# Calculated density of states near the Fermi level and work function of films with (10-11) faces

This table holds calculated density of states near the Fermi level and work function for 15 films with (10-11) faces. I ran the calculations in SIESTA at the PBEsol level.

| crystal | crystal structure | film | DOS within 0.2 eV of the Fermi level (states/eV per atom) | work function (eV) |
|---|---|---|---|---|
| Fe2O3(10-11) | R-3c | 7.8 Å | 0.63 | 4.99 |
| NiTe2(10-11) | CdI2 type | 11.1 Å | 0.53 | 4.86 |
| GeSb2Te4(10-11) | R-3m | 7.3 Å | 0.68 | 4.85 |
| Ni(10-11) | R-3m | 10.5 Å | 1.82 | 4.83 |
| Ag2Au(10-11) | CdI2 type | 12.0 Å | 0.28 | 4.76 |
| Re(10-11) | hcp | 10.5 Å | 0.95 | 4.63 |
| Ni3S2(10-11) | – | 8 Å, Ni at the surface | 0.56 | 4.40 |
| Al3Ni2(10-11) | R-3m | 7.1 Å | 0.61 | 4.23 |
| LaGa2(10-11) | – | 9 Å, Ga at the surface | 0.68 | 3.52 |
| Zr13Sn2O10(10-11) | – | 12 Å, Sn at the surface | 0.31 | 3.50 |
| La3Ga4Pd2(10-11) | – | 9 Å, Pd at the surface | 0.87 | 3.17 |
| La3Ga4Ag2(10-11) | – | 9 Å, Ag at the surface | 0.89 | 2.99 |
| Zr13Hf2O10(10-11) | – | 12 Å, Hf at the surface | 0.54 | 2.57 |
| Zr3O2(10-11) | – | 12 Å, Zr at the surface | 0.52 | 2.29 |
| Li2La3Ga4(10-11) | – | 9 Å, Li at the surface | 1.00 | 2.16 |

The density of states near the Fermi level ranges from 0.28 states/eV per atom for Ag2Au(10-11) to 1.82 states/eV per atom for Ni(10-11). There is no clear tendency linking the density of states near the Fermi level with the work function among these crystals. The 3 crystals that contain zirconium have a mean density of states near the Fermi level of 0.46 states/eV per atom, the others one of 0.79 states/eV per atom. The crystals NiTe2(10-11) and Zr3O2(10-11) have nearly the same density of states near the Fermi level (0.53 states/eV per atom and 0.52 states/eV per atom), but their work function differs clearly: 4.86 eV against 2.29 eV.